## Calculated ionisation energy, minimum direct gap and electron affinity of films that contain tin

We report the ionisation energy, minimum direct gap and electron affinity of 10 films that contain tin. The values were obtained from HSE06 calculations in VASP. The crystal structures had been relaxed beforehand with a different method, PBE.

| crystal | crystal structure | film | ionisation energy (eV) | minimum direct gap (eV) | electron affinity (eV) |
|---|---|---|---|---|---|
| TiSnO4(110) | I4_1md | 9.5 Å | 8.9 | 3.9 | 5.1 |
| Si5SnC6(10-10) | P31m | 14.3 Å | 6.4 | 3.0 | 3.8 |
| SnS2(110) | Pa-3 | 4.5 Å | 6.6 | 2.6 | 4.1 |
| BeSnAs2(11-20) | R3m | 4.0 Å | 5.6 | 1.8 | 4.2 |
| MgSnAs2(110) | I-42d | 8.7 Å | 5.6 | 1.7 | 4.1 |
| Si3Ge2Sn(100) | Imm2 | 8.1 Å, H-capped | 4.9 | 1.6 | 3.3 |
| Ge2SnTe2Se(11-20) | P3m1 | 4.2 Å | 5.1 | 1.4 | 3.8 |
| Ge2SnTe3(010) | Cm | 8.6 Å | 5.0 | 1.3 | 3.9 |
| Si3SnC4(11-20) | P3m1 | 8.1 Å | 5.4 | 1.0 | 4.5 |
| PtSnSe(001) | P2_13 | 12.7 Å | 5.5 | 1.0 | 4.6 |

Crystals with a larger minimum direct gap tend to have a higher ionisation energy as well. A departure from this pattern appears for Si3Ge2Sn(100) and PtSnSe(001). The minimum direct gap is larger for Si3Ge2Sn(100) (1.6 eV) than for PtSnSe(001) (1.0 eV), yet the ionisation energy is lower for Si3Ge2Sn(100) (4.9 eV) than for PtSnSe(001) (5.5 eV).